The values of Debye temperature, elastic constant C11, elastic constant C12 and lattice parameter a in this table are calculated, not measured. They come from EAM runs in LAMMPS 22 Jul 2025 for 7 crystals of space group I4mm.

```
crystal   elastic Debye temperature (K)  C11 (GPa)  C12 (GPa)  a (Å)
CoNiPd                            342.1      256.7         96   2.63
FeCoPd                            310.1      257.9        113   2.68
Fe2CoNi2                          375.1      254.9         57   2.53
CoPdPt                            305.9      352.2        164   2.69
Ta2W2Mo                           331.9      364.3        182   3.21
CoNiPt                            290.0      291.0        139   2.62
CoNiCu                            418.6      278.8         65   2.51
```

The highest Debye temperature here is 418.6 K, for CoNiCu. The lowest is 290.0 K, for CoNiPt. The Debye temperature tends to fall as the elastic constant C12 rises. Some crystals do not follow this. Compare Ta2W2Mo with CoNiPt. The elastic constant C12 of Ta2W2Mo is higher, at 182 GPa versus 139 GPa. Its Debye temperature, at 331.9 K versus 290.0 K, is higher all the same. The mean Debye temperature is 356.5 K for the 4 crystals that contain nickel. It is 316.0 K for the remaining ones.